**Crystals of three elements: calculated formation energy, density and volume per atom**

For 9 crystals of three elements I calculated the formation energy, density and volume per atom with PBE in GPAW 26.7.0. The results are in the table that follows. I derived the mean atomic mass from each formula. It is not an output of the calculations.

| crystal | structure | formation energy (eV/atom) | density (g/cm³) | mean atomic mass (u) | volume per atom (Å³) |
|---|---|---|---|---|---|
| CsGaSe3 | P2_1/c | -0.81 | 4.099 | 87.9 | 35.61 |
| MgSnAs2 | R3m | -0.26 | 4.255 | 73.2 | 28.58 |
| HfZnF6 | Fm-3m | -3.22 | 4.415 | 44.7 | 16.82 |
| MgCu2Se2 | P-4m2 | -0.47 | 5.072 | 61.9 | 20.26 |
| Ge4Sn3Se7 | C2/m | -0.30 | 5.737 | 85.7 | 24.80 |
| Al3Co2Ru | P4/mmm | -0.59 | 6.701 | 50.0 | 12.38 |
| Al4Cu11Ag | P-4m2 | -0.16 | 7.302 | 57.2 | 13.00 |
| Co2NiCu | I4/mmm | 0.11 | 8.882 | 60.0 | 11.22 |
| TaNbGa6 | Cmme | -0.25 | 8.913 | 86.5 | 16.12 |

TaNbGa6 has the highest density in the table, at 8.913 g/cm³, and CsGaSe3 the lowest density, at 4.099 g/cm³. Volume per atom and density broadly move in opposite directions. Most crystals with a larger volume per atom have a lower density.

An example against the trend: Ge4Sn3Se7 has a larger volume per atom than HfZnF6, 24.80 Å³ compared with 16.82 Å³, and still a higher density, 5.737 g/cm³ compared with 4.415 g/cm³. The higher density of Ge4Sn3Se7 comes from its heavier atoms. Its mean atomic mass is 85.7 u, compared with 44.7 u for HfZnF6, and that outweighs its larger volume per atom. TaNbGa6 and Al3Co2Ru are a second exception: TaNbGa6 has the larger volume per atom (16.12 Å³ against 12.38 Å³), yet its density of 8.913 g/cm³ is higher than the 6.701 g/cm³ of Al3Co2Ru. The mean atomic mass of TaNbGa6 is 86.5 u, while that of Al3Co2Ru is 50.0 u. This is why TaNbGa6 is denser than Al3Co2Ru despite its larger volume per atom. I split the table into the 3 crystals that contain selenium and the remainder. The mean density is 4.969 g/cm³ in the first group and 6.745 g/cm³ in the second.